**Crystals that contain gallium: formation energy and shear modulus**

Given: the formation energy and shear modulus of 11 crystals that contain gallium, as calculated with MACE-MPA-0 in MACE.

| crystal | formation energy (eV/atom) | shear modulus (GPa) |
|---|---|---|
| Al3Ga2In6BSb12 (P1) | -0.044 | 20 |
| Ga2In3Sb5 (R3m) | -0.122 | 20 |
| AlGaFe2 (P4/mmm) | -0.195 | 62 |
| Ga4InSb2As3 (Cm) | -0.236 | 26 |
| GaCo3Ge2 (P6/mmm) | -0.272 | 85 |
| Ga4Co3Ir (Im-3m) | -0.289 | 63 |
| AlGaSbP (Pm) | -0.309 | 33 |
| Ga3B3AsN5 (Cm) | -0.317 | 45 |
| Ga5InP6 (Cm) | -0.385 | 41 |
| GaCuO2 (P3m1) | -1.162 | 16 |
| AlGa4In3O12 (R3) | -1.996 | 75 |

At -0.044 eV/atom, the formation energy of Al3Ga2In6BSb12 is the highest. At -1.996 eV/atom, that of AlGa4In3O12 is the lowest. In this table, shear modulus and formation energy show no clear relation.